Density, mean nearest-neighbour distance and density of states near the Fermi level computed for crystals of space group R3m

This file covers 18 crystals of space group R3m. Their density, mean nearest-neighbour distance and density of states near the Fermi level are results of calculations with r2SCAN+rVV10 in VASP, not measured values. Mean atomic masses are derived from the formulas and do not depend on the calculations.

```
crystal      density (g/cm³)  mean nearest-neighbour distance (Å)  mean atomic mass (u)  DOS within 0.2 eV of the Fermi level (states/eV per atom)
Ti2Al3PtRu4              9.3                                2.574                    78                                                       0.33
Ge3N2                    6.0                                2.110                    49                                                       0.23
Ni2AsI                   6.6                                2.357                    80                                                       1.09
Si4Ge2PbC3               5.5                                2.092                    50                                                       0.14
TiTe2                    6.0                                2.790                   101                                                       0.54
SnTeSe                   6.5                                2.917                   108                                                       0.50
Ga2GeTe4                 6.3                                2.770                   103                                                       0.20
Si2GeC2                  4.0                                1.951                    31                                                       0.21
HgSnBi2                  8.1                                2.888                   184                                                       0.22
In2B3PN4                 5.6                                1.757                    35                                                       0.18
Ga2TeSe2                 6.0                                2.622                    85                                                       0.25
AlGaSbN                  5.2                                2.103                    58                                                       0.23
TaGe2Sb                  9.0                                2.645                   112                                                       0.52
HfSnPbC                  9.3                                2.343                   129                                                       0.25
In2B3As4N                5.9                                2.150                    58                                                       0.18
PdPtTe2                 10.1                                2.607                   139                                                       0.46
TiSe2                    5.1                                2.571                    69                                                       0.47
Mo3N2                    9.4                                2.155                    63                                                       0.54
```

SnTeSe shows the largest mean nearest-neighbour distance in the set, 2.917 Å, while In2B3PN4 shows the smallest, 1.757 Å. Across the table, the mean nearest-neighbour distance mostly rises with the mean atomic mass, though not in every case. One case that departs from this is HfSnPbC, whose mean atomic mass of 129 u exceeds the 85 u of Ga2TeSe2, while its mean nearest-neighbour distance of 2.343 Å is smaller than the 2.622 Å of Ga2TeSe2.